Table of electron affinity, band gap and ionisation energy for single layers that contain selenium

We calculated the electron affinity, band gap and ionisation energy of 9 single layers that contain selenium with rSCAN in GPAW. The results are collected in the table. The crystal structures were relaxed beforehand with PBE.

| crystal | electron affinity (eV) | band gap (eV) | ionisation energy (eV) |
|---|---|---|---|
| HfTeSe | 4.808 | 0.171 | 4.98 |
| As2Se3 | 4.566 | 0.861 | 5.43 |
| Sb2Se3 | 4.473 | 0.959 | 5.43 |
| Bi2Se3 | 4.525 | 1.393 | 5.92 |
| GaInSe2 | 4.299 | 1.844 | 6.14 |
| Ga3TeSe2 | 3.953 | 1.963 | 5.92 |
| Ga6Te2Se3S | 3.958 | 1.997 | 5.95 |
| Ga3TeSeS | 3.937 | 2.060 | 6.00 |
| Ga6Te2SeS3 | 3.945 | 2.075 | 6.02 |

The ionisation energy and the band gap tend to rise together: a higher ionisation energy usually comes with a larger band gap. GaInSe2 and Ga6Te2Se3S run against this tendency. The ionisation energy is 6.14 eV for GaInSe2 and 5.95 eV for Ga6Te2Se3S, but the band gap of GaInSe2, 1.844 eV, is smaller than that of Ga6Te2Se3S, 1.997 eV. The highest ionisation energy belongs to GaInSe2 (6.14 eV). The lowest belongs to HfTeSe (4.98 eV).